**Crystals of three elements: minimum direct gap and effective hole mass**

Below you'll find minimum direct gap and effective hole mass for 8 crystals of three elements. These are calculated values. I used SIESTA with PBE+U. The structures were relaxed first, with PBE. These calculations used them as they were. I didn't calculate the mean atomic mass. It's taken from the formula of each crystal.

```
crystal,structure,minimum direct gap (eV),mean atomic mass (u),hole mass (mₑ)
GeSnO4,Pmn2_1,0.430,43,1.5
GeSnO3,Amm2,1.927,48,2.0
SiGeO4,Pmn2_1,2.338,27,1.3
HfTi3O8,Cmmm,2.368,38,2.3
TiZnO3,Pna2_1,3.201,32,2.4
TiSiO4,Fmmm,3.668,23,1.5
MgTiO3,R3c,3.888,24,1.9
MgTiO3,C2/m,4.118,24,2.9
```

Crystals with a larger minimum direct gap mostly have a lower mean atomic mass. It's a tendency, not a rule. It doesn't hold for every pair. MgTiO3 (C2/m) has a minimum direct gap of 4.118 eV and TiSiO4 one of 3.668 eV. Still, the mean atomic mass of MgTiO3 (C2/m) (24 u) is higher than that of TiSiO4 (23 u). A similar minimum direct gap doesn't mean a similar mean atomic mass. SiGeO4 has 2.338 eV and HfTi3O8 has 2.368 eV, yet their mean atomic masses are 27 u and 38 u.